### A table of Fermi velocity and density of states near the Fermi level for crystals of space group I4/mmm

Using rSCAN in VASP, we calculated the Fermi velocity and density of states near the Fermi level of 10 crystals of space group I4/mmm, and the results are listed below. Structure relaxation was done separately, with PBEsol, ahead of the calculations reported here. For mean atomic mass, the formula is all that is needed, so this column is not a calculated property.

```
crystal  mean Fermi velocity (×10⁵ m/s)  DOS within 0.2 eV of the Fermi level (states/eV per atom)  mean atomic mass (u)
CrCo2                              2.81                                                       1.34                  56.6
VNi3                               2.92                                                       0.62                  56.8
HfPd2                              4.46                                                       0.58                 130.4
ZrPd2                              4.22                                                       0.57                 101.4
Mn3Ga                              3.52                                                       0.55                  58.6
Mn3Sn                              3.42                                                       0.48                  70.9
YAg2                               6.07                                                       0.38                 101.5
ScAg2                              5.48                                                       0.37                  86.9
LuAg2                              6.75                                                       0.34                 130.2
BePd2                              8.82                                                       0.29                  74.0
```

On the whole, Fermi velocity and density of states near the Fermi level pull in opposite directions here: where the Fermi velocity is higher, the density of states near the Fermi level is usually lower. Exceptions exist. Take HfPd2: its Fermi velocity, 4.46 ×10⁵ m/s, is higher than that of Mn3Sn, 3.42 ×10⁵ m/s. Yet its density of states near the Fermi level, 0.58 states/eV per atom, is higher than that of Mn3Sn, 0.48 states/eV per atom. Splitting the table, the 3 entries that contain silver come out at a mean density of states near the Fermi level of 0.36 states/eV per atom, compared with 0.63 states/eV per atom for the remainder. At the top end of the density of states near the Fermi level range sits CrCo2 with 1.34 states/eV per atom, and at the bottom end sits BePd2 with 0.29 states/eV per atom.